### A look at the density and effective electron mass of crystals that contain silicon

I ran PBE calculations in VASP 6.6.1 for 9 crystals that contain silicon, and the table collects the resulting density and effective electron mass. I include the mean atomic mass for reference. It depends only on the formula.

```
crystal        structure  density (g/cm³)  electron mass (mₑ)  mean atomic mass (u)
GaCuSiO4              Cc             4.52                1.44                 32.19
ZrSiN2O               Cm             3.72                1.27                 32.66
ZrHfSiSnO8         I-4m2             6.13                0.65                 45.38
ZrHf2Si4SnO16       Immm             6.24                0.64                 38.97
SiGeO4             P-3m1             2.38                0.47                 27.45
Zr3Si3N8             P-6             4.02                0.47                 33.57
Al2Ga2SiO8          C2/m             4.37                0.37                 26.88
Si5SnPbC5             P3             5.36                0.33                 43.87
ZnSiSb2            I-42d             4.93                0.02                 84.25
```

The highest density in the table belongs to ZrHf2Si4SnO16, at 6.24 g/cm³, and the lowest to SiGeO4, at 2.38 g/cm³. Crystals with a higher density mostly turn out to have a higher mean atomic mass as well. ZrHf2Si4SnO16 and ZnSiSb2 break the pattern. With 6.24 g/cm³, ZrHf2Si4SnO16 has the higher density (against 4.93 g/cm³ for ZnSiSb2), while its mean atomic mass of 38.97 u is lower than the 84.25 u of ZnSiSb2. The atoms of ZnSiSb2 are heavier on average, yet it is less dense than ZrHf2Si4SnO16. The reason is that they take up more room: 28.4 Å³ per atom against 10.4 Å³. Density is the mean atomic mass divided by the volume per atom, so the extra volume more than cancels the extra mass. Averaging the density gives 5.91 g/cm³ for the 3 crystals that contain tin and 3.99 g/cm³ for all the others.